## The effective electron mass and minimum direct gap of crystals of two elements from calculation

Below are the effective electron mass and minimum direct gap of 9 crystals of two elements. They were calculated, not measured. The method was LDA+SOC, and the program was GPAW 26.7.0. The geometries come from a prior relaxation with r2SCAN+D3(BJ). The column of mean atomic mass was not calculated. It is derived from each formula.

| crystal | mean atomic mass (u) | electron mass (mₑ) | minimum direct gap (eV) |
|---|---|---|---|
| H2S (P4_2nm) | 11.36 | 0.352 | 4.187 |
| Li2S (rutile) | 15.31 | 0.467 | 2.560 |
| SO2 (Aea2) | 21.35 | 2.475 | 3.241 |
| Na2S (rutile) | 26.01 | 0.286 | 1.791 |
| BeCl2 (Ibam) | 26.64 | 0.636 | 6.309 |
| SeO2 (Aea2) | 36.99 | 1.297 | 1.921 |
| BeBr2 (Ibam) | 56.27 | 0.319 | 4.914 |
| BeI2 (Ibam) | 87.60 | 0.888 | 3.530 |
| Cs2S (rutile) | 99.29 | 0.373 | 0.936 |

A crystal's minimum direct gap gives no clear hint of its mean atomic mass in this set. In the series BeCl2 6.309 eV, BeBr2 4.914 eV, BeI2 3.530 eV, one element moves down its group. The minimum direct gap falls at each step.